### Calculated values of maximum zone-centre phonon frequency without LO shift, Poisson's ratio and transverse speed of sound, crystals that contain platinum

The table lists the maximum zone-centre phonon frequency without LO shift, Poisson's ratio and transverse speed of sound of 8 crystals that contain platinum, calculated with PET-OMat-S in UPET 0.3.1.

| crystal | structure | max. phonon at Γ, no LO shift (cm⁻¹) | Poisson's ratio | transverse speed of sound (km/s) |
|---|---|---|---|---|
| Fe7CoNi5Pt | P4mm | 278.72 | 0.22 | 3.053 |
| CoNiPtRu | Pmmm | 230.86 | 0.29 | 2.771 |
| MnFeNi9Pt | P3m1 | 279.80 | 0.30 | 2.976 |
| Co3PtGe4 | Pm | 292.59 | 0.31 | 2.572 |
| VFeNi3Pt3 | P-4m2 | 240.38 | 0.31 | 2.521 |
| Pt3IrSi4 | Pm | 422.55 | 0.32 | 2.533 |
| Y2Pt2SiTe | R3m | 249.24 | 0.34 | 1.916 |
| Y3Pt4 | R-3 | 179.64 | 0.38 | 1.541 |

There is an inverse tendency: where the transverse speed of sound is higher, the Poisson's ratio is usually lower. One exception is MnFeNi9Pt compared with CoNiPtRu. Its transverse speed of sound of 2.976 km/s exceeds the 2.771 km/s of CoNiPtRu, while its Poisson's ratio of 0.30 is higher than the 0.29 of CoNiPtRu. Of the crystals listed, 4 contain nickel. Their mean transverse speed of sound is 2.830 km/s, while the others average 2.140 km/s.